## Crystals of space group Pm that contain silicon: lattice parameter a and lattice parameter b

Here we look at 14 crystals of space group Pm that contain silicon. For each one, optB88-vdW calculations in SIESTA gave the lattice parameter a and lattice parameter b shown in the table.

```
crystal,a (Å),b (Å)
Pt4SiGe3,5.8830,3.719
Pt3IrSi3Ge,5.6711,3.650
NiPt3Si2Ge2,5.7186,3.614
NiPt3Si3Ge,5.6324,3.594
NiPtSiGe,5.5468,3.584
Pd3IrSi3Ge,5.7175,3.501
Ni3PtSi2Ge2,5.4456,3.490
NiIr3Si3Ge,5.4844,3.461
NiPd3Si3Ge,5.6864,3.449
Ni3IrSi3Ge,5.3485,3.411
Ni3Pd2PtSi3,6.3549,3.386
Co3NiSi3Ge,5.2452,3.197
NiRu3Si3Ge,5.7614,3.048
Si2GeN4,7.8291,3.001
```

- Sorting by lattice parameter a does not sort the crystals by lattice parameter b in any clear way, so the two seem unrelated in this table.
- The 7 crystals that contain platinum have a mean lattice parameter b of 3.577 Å, the others one of 3.295 Å.
- Start with the extremes: the lattice parameter b is largest for Pt4SiGe3, at 3.719 Å, and smallest for Si2GeN4, at 3.001 Å.
- A series in which one element moves down its group shows the lattice parameter b increasing at every step: Ni3IrSi3Ge 3.411 Å, Pd3IrSi3Ge 3.501 Å, Pt3IrSi3Ge 3.650 Å.